This table collects calculated density and lattice parameter a for 12 crystals of space group Pm-3m that contain iridium, obtained with PBE as implemented in VASP 6.6.1. No calculation is needed for the mean atomic mass, which is determined by the formula.

```
crystal	mean atomic mass (u)	density (g/cm³)	a (Å)
Ir4B	156	18.9	4.09
PdIr3B	139	16.6	4.11
IrRu3Si	105	10.9	4.30
AlIr3Ge	135	12.3	4.50
ScNi3Ir	83	7.5	4.50
MgIr3As	135	11.7	4.57
Ga3IrRu	100	8.1	4.68
Ga3Ir2	119	9.5	4.69
Hf3ZnIr	159	12.0	4.78
Ir3Ru4	140	13.0	5.00
Ca3IrSi	68	3.6	5.37
Sr4Ir	109	4.2	6.01
```

There is a tendency for the density to be higher where the mean atomic mass is higher. This does not hold for Hf3ZnIr and PdIr3B. The mean atomic mass of Hf3ZnIr is higher (159 u against 139 u), while its density is lower (12.0 g/cm³ against 16.6 g/cm³). Why is Hf3ZnIr less dense than PdIr3B despite heavier atoms? Each atom of Hf3ZnIr takes up 21.88 Å³, against 13.90 Å³ in PdIr3B, and that accounts for the difference. Ir4B and Hf3ZnIr have nearly the same mean atomic mass (156 u and 159 u) but clearly different values of density (18.9 g/cm³ and 12.0 g/cm³).